Elastic constant C11, shear modulus, Poisson's ratio and elastic constant C12 in crystals of four elements

Here are 9 crystals of four elements, each with its elastic constant C11, shear modulus, Poisson's ratio and elastic constant C12 as calculated by PET-MAD-S 1.6+D3(BJ). The calculations were run in UPET.

```
crystal     structure  C11 (GPa)  shear modulus (GPa)  Poisson's ratio  C12 (GPa)
In3CuP2Te2      P-4m2         96                 24.3             0.32         29
Ga2In2SeS3       P3m1         91                 18.6             0.27         30
CsRbTiF6         P3m1         62                 17.4             0.27         25
TiSi4GeN8       F-43m        433                179.4             0.23        185
AlGa2InSe4       P3m1         91                 19.7             0.26         27
Li2VBiO6           R3        200                 61.5             0.27         63
Al3GaBiAs3        R3m        111                 34.3             0.26         39
Al3GaAs3P         R3m        137                 41.8             0.26         45
AlCd2AgTe4      I-42m         55                 13.6             0.36         39
```

There is a general tendency in the table for a higher shear modulus to go along with a higher elastic constant C11. The highest shear modulus belongs to TiSi4GeN8 (179.4 GPa), while AlCd2AgTe4 has the lowest (13.6 GPa).